**Films with (001) faces that contain oxygen: band gap and electron affinity**

This table covers 9 films with (001) faces that contain oxygen. For each crystal it gives the band gap and electron affinity. The values come from calculations with r2SCAN in VASP. The structures used here come from an earlier relaxation with PBE.

| crystal | crystal structure | film | band gap (eV) | electron affinity (eV) |
|---|---|---|---|---|
| Ge5Se2O8(001) | – | 9 Å, Se at the surface | 1.562 | 5.07 |
| SiO2(001) | – | 9 Å, O at the surface | 4.082 | 4.42 |
| Al4GeO8(001) | C2/m | 22.9 Å | 2.522 | 4.39 |
| GeO2(001) | Pa-3 | 7.1 Å | 2.007 | 6.36 |
| ScGaO3(001) | C2/m | 11.7 Å | 2.950 | 3.92 |
| Sr3Mn2O5(001) | – | 13 Å, Mn at the surface | 1.060 | 4.22 |
| SnO2(001) | Pbcn | 10.6 Å | 0.902 | 6.74 |
| Li2HIO(001) | Pnma | 6.6 Å | 4.562 | 1.72 |
| TaAlO4(001) | C2/m | 12.4 Å | 4.324 | 2.84 |

- SnO2(001) has the largest electron affinity, with 6.74 eV. Li2HIO(001) has the smallest, with 1.72 eV.
- As a rule, a larger band gap goes with a smaller electron affinity in this table.
- The tendency does not hold for SiO2(001) and Sr3Mn2O5(001). The band gap of SiO2(001) is 4.082 eV, that of Sr3Mn2O5(001) is 1.060 eV. The electron affinity of SiO2(001) is 4.42 eV, that of Sr3Mn2O5(001) is 4.22 eV, so it is larger for SiO2(001).